Overview of the calculated formation energy and volume per atom of crystals of space group Pmn2_1 that contain sulfur

Calculations with PET-OMAD-S in UPET 0.3.1 were carried out for 7 crystals of space group Pmn2_1 that contain sulfur. The resulting formation energy and volume per atom are summarized in the table. The column of mean atomic masses is given by the formula of each crystal rather than by the calculations.

| crystal | formation energy (eV/atom) | mean atomic mass (u) | volume per atom (Å³) |
|---|---|---|---|
| Cd2TeS | −0.482 | 96 | 29.1 |
| MgHg2S3 | −0.596 | 87 | 24.3 |
| MgCd2S3 | −0.895 | 58 | 24.0 |
| CdAg2GeS4 | −0.352 | 66 | 22.3 |
| Cu2BiSbS4 | −0.312 | 73 | 20.6 |
| MgZn2S3 | −1.017 | 42 | 20.3 |
| Cu3PS4 | −0.334 | 44 | 16.7 |

Crystals with a higher mean atomic mass tend to have a larger volume per atom as well. One deviation is seen for Cu2BiSbS4 compared with MgCd2S3: the mean atomic mass is higher for Cu2BiSbS4 (73 u) than for MgCd2S3 (58 u), whereas the volume per atom of Cu2BiSbS4 (20.6 Å³) is smaller than that of MgCd2S3 (24.0 Å³). In the sequence MgZn2S3 20.3 Å³, MgCd2S3 24.0 Å³, MgHg2S3 24.3 Å³, only one element changes, moving down its group, and the volume per atom increases throughout.